## Table of band gaps for crystals with the cubic perovskite structure

Calculated values of band gaps for 7 crystals with the cubic perovskite structure follow. Method: PBE+D4, program: the unnamed code. Unlike the other columns, mean atomic mass follows directly from the formula.

```
crystal  mean atomic mass (u)  band gap (eV)
CsSnI3                  126.5            0.3
BaSnO3                   60.8            0.7
CsPbI3                  144.2            1.3
CsPbBr3                 116.0            1.6
CsPbCl3                  89.3            2.1
BaZrO3                   55.3            3.2
LaAlO3                   42.8            3.5
```

Crystals with a higher mean atomic mass mostly have a smaller band gap. CsPbBr3 and BaSnO3 go against this: CsPbBr3 has the higher mean atomic mass (116.0 u against 60.8 u), yet its band gap is larger, 1.6 eV against 0.7 eV.